Minimum direct gap, ionisation energy and surface energy across films with (110) faces

For 17 films with (110) faces, minimum direct gap, ionisation energy and surface energy were calculated with PBE using VASP 6.6.1. The results are tabulated below.

```
crystal	crystal structure	film	minimum direct gap (eV)	ionisation energy (eV)	surface energy (J/m²)
BaO(110)	rock salt	11.9 Å	1.7	2.7	0.7
TiC(110)	zinc blende	10.0 Å	0.5	3.6	1.9
Mg2Si(110)	antifluorite	11.2 Å	0.4	4.0	0.8
TiCoSb(110)	half-Heusler	12.5 Å	0.3	4.3	1.7
PbTe(110)	rock salt	18.6 Å	0.9	4.8	0.3
InCuSe2(110)	I-42d	4.1 Å	1.2	5.3	0.3
GaP(110)	zinc blende	15.6 Å	1.7	5.3	0.7
CsCl(110)	rock salt	22.5 Å	4.2	5.5	0.2
ZrSiO4(110)	F-43m	11.7 Å	1.0	5.5	1.4
ZnBeSe2(110)	I-42d	7.8 Å	2.7	5.9	0.4
CdS(110)	zinc blende	16.8 Å	1.4	6.0	0.3
GeSe2(110)	I-42d	12.9 Å	1.5	6.1	0.4
ZrHfO4(110)	I4_1/a	3.6 Å	3.8	6.2	0.8
Cs2GaAgF6(110)	Fm-3m	12.7 Å	2.7	6.4	0.3
Li2BrCl(110)	P4/mmm	16.0 Å	5.4	6.9	0.1
ZrTiO4(110)	Pmc2_1	7.2 Å	3.4	7.5	0.4
SiO2(110)	I-4	6.3 Å	3.4	8.1	1.6
```

Of the crystals listed, SiO2(110) has the highest ionisation energy (8.1 eV) and BaO(110) the lowest ionisation energy (2.7 eV). Where the ionisation energy is higher, the minimum direct gap is mostly larger as well. One exception is ZrSiO4(110) compared with BaO(110): its ionisation energy is higher (5.5 eV against 2.7 eV), but its minimum direct gap is smaller (1.0 eV against 1.7 eV).